For 11 crystals of the Cu3Au type that contain iridium, the Poisson's ratio and mean nearest-neighbour distance given here were calculated with PBEsol, using VASP 6.6.1.

| crystal | Poisson's ratio | mean nearest-neighbour distance (Å) |
|---|---|---|
| Co3Ir | 0.2232 | 2.5089 |
| Cu3Ir | 0.3614 | 2.5779 |
| CoIr3 | 0.2541 | 2.6506 |
| NiIr3 | 0.2852 | 2.6631 |
| CuIr3 | 0.3249 | 2.6794 |
| Rh3Ir | 0.2507 | 2.6809 |
| RhIr3 | 0.2464 | 2.7003 |
| TiIr3 | 0.2598 | 2.7114 |
| TaIr3 | 0.2398 | 2.7473 |
| ScIr3 | 0.2980 | 2.7573 |
| ZrIr3 | 0.2658 | 2.7827 |

Of all entries, Co3Ir has the lowest Poisson's ratio at 0.2232, and Cu3Ir the highest at 0.3614. In this table, the Poisson's ratio and the mean nearest-neighbour distance show no clear relation to each other.